For 7 point defects in crystals that contain barium, I give the distance to the site's neighbours and change in volume per atom below. These are calculated values, obtained with PET-OMAD-S+D3(BJ) as implemented in UPET 0.3.1.

\begin{tabular}{lrrrr}
\hline
crystal & crystal structure & defect & mean distance to neighbours (Å) & change in volume (\%) \\
\hline
Ba2ZrTiO6 & Fm-3m & Ta-doped, cell of 40 atoms & 1.978 & 1.09 \\
Ba2HfPbO6 & P4/mmm & Sb-doped, cell of 40 atoms & 2.005 & -1.45 \\
Ba2TiSnO6 & Amm2 & Zr-doped, cell of 40 atoms & 2.063 & 1.49 \\
BaSrZr2O6 & Imm2 & 8.33\% F & 2.188 & 0.86 \\
Ba2ScNbO6 & Fm-3m & 16.7\% Cl & 2.473 & 10.57 \\
BaSrO2 & C2/m & 25\% La, −3.6\% biaxial strain in the (11-20) plane & 2.539 & 0.10 \\
Ba3AlAs3 & Cmce & Cs-doped, cell of 28 atoms & 3.466 & 1.04 \\
\hline
\end{tabular}

Ba2ScNbO6 with 16.7% Cl has the largest change in volume per atom here (10.57 %), while Sb-doped Ba2HfPbO6 has the smallest (-1.45 %). I find no clear link between the distance to the site's neighbours and the change in volume per atom for these crystals.